## Table of heat capacity at 300 K and product of resistivity and mean free path, crystals that contain copper

Calculations with PBEsol in VASP gave heat capacity at 300 K and product of resistivity and mean free path for 10 crystals that contain copper. The results are listed below.

\begin{tabular}{lrr}
\hline
crystal & isobaric heat capacity at 300 K (J/(K·mol of atoms)) & resistivity × mean free path (×10⁻¹⁶ Ω m²) \\
\hline
LiCu (P4/mmm) & 22.70 & 8.1 \\
Cu3Au (Cu3Au type) & 24.65 & 9.4 \\
AlCu (R-3m) & 23.85 & 7.5 \\
CuPt (P4/mmm) & 24.91 & 6.6 \\
CuMo3 (Cu3Au type) & 24.03 & 7.2 \\
Al2CoCu (Heusler) & 23.25 & 7.9 \\
Cu2Pt (Immm) & 24.55 & 9.0 \\
CuRh3 (Cu3Au type) & 25.13 & 4.8 \\
Al2Cu (Cmcm) & 24.19 & 6.2 \\
Cu3Pt (Cu3Au type) & 24.41 & 8.7 \\
\hline
\end{tabular}

The heat capacity at 300 K is highest for CuRh3 (25.13 J/(K·mol of atoms)) and lowest for LiCu (22.70 J/(K·mol of atoms)). Here the product of resistivity and mean free path says little about the heat capacity at 300 K. No clear trend is seen. 3 crystals contain platinum. Their mean heat capacity at 300 K is 24.62 J/(K·mol of atoms). For the others it is 23.97 J/(K·mol of atoms).